**Calculated elastic constant C12 and lattice parameter a of crystals of the Cu3Au type**

Here we consider 7 crystals of the Cu3Au type and report their elastic constant C12 and lattice parameter a, which were calculated at the PBEsol level with VASP.

| crystal | C12 (GPa) | a (Å) |
|---|---|---|
| ThSn3 | 63.0 | 4.69 |
| Mg3Cd | 36.0 | 4.40 |
| Mg3Pd | 58.8 | 4.16 |
| Zn3Sb | 76.3 | 4.15 |
| Ti3Au | 130.9 | 4.02 |
| NiW3 | 271.9 | 3.86 |
| Co3Ge | 108.1 | 3.52 |

Crystals with a larger lattice parameter a tend to have a lower elastic constant C12. Among the departures from this tendency is ThSn3. Its lattice parameter a of 4.69 Å exceeds the 4.40 Å of Mg3Cd, whereas its elastic constant C12 (63.0 GPa) is higher than the 36.0 GPa found for Mg3Cd. The largest lattice parameter a in the table belongs to ThSn3 (4.69 Å), and the smallest to Co3Ge (3.52 Å).